This report covers 12 crystals that contain yttrium. Their band gaps were obtained from r2SCAN+rVV10 calculations carried out in VASP 6.6.1 and are given in the following table. The structures used here were relaxed beforehand with PBE+D3(BJ). Unlike the other columns, the mean atomic mass was not calculated but derived from the formula.

```
crystal   structure  mean atomic mass (u)  band gap (eV)
YCl3           C2/m                 48.81          5.059
YIO          P4/nmm                 77.27          3.823
YI3            C2/m                117.40          2.878
YTaCl8           P2                 55.35          2.293
Y2Se3          R-3m                 82.95          1.911
YTaIBr7          P1                 95.61          1.460
YBi2SbS6         Cm                 82.10          1.170
YVBr2N2         R3m                 54.61          1.010
YSb3Te6         R3m                121.98          0.345
YCI            C2/m                 75.94          0.000
YCBr           C2/m                 60.27          0.000
YCl            R-3m                 62.18          0.000
```

No clear relation between mean atomic mass and band gap is apparent in this table.